## Point defects in crystals that contain oxygen: change in volume per atom and distance to the site's neighbours

The table below gives the change in volume per atom and distance to the site's neighbours for 6 point defects in crystals that contain oxygen. All numbers come from MACE-MPA-0 calculations run in MACE 0.3.16.

```
crystal	crystal structure	defect	change in volume (%)	mean distance to neighbours (Å)
LaAlO3	R-3c	12.5% Ni	1.6	2.03
SnO2	Cmmm	12.5% P, −2.4% biaxial strain in the (110) plane	13.9	2.28
ScAsO4	I4_1/amd	16.7% Si	-0.7	1.66
ZnGeO3	R-3	12.5% Cr	0.2	2.00
GeO2	rutile	Co-doped, cell of 24 atoms	-0.7	1.91
ZrO2	rutile	N-doped, cell of 24 atoms	0.5	2.12
```

The distance to the site's neighbours and the change in volume per atom seem to rise together. There may be exceptions to this. Comparing N-doped ZrO2 and LaAlO3 with 12.5% Ni shows an exception. The distance to the site's neighbours is larger for N-doped ZrO2 (2.12 Å) than for LaAlO3 with 12.5% Ni (2.03 Å). The change in volume per atom, however, is smaller for N-doped ZrO2 (0.5 %) than for LaAlO3 with 12.5% Ni (1.6 %).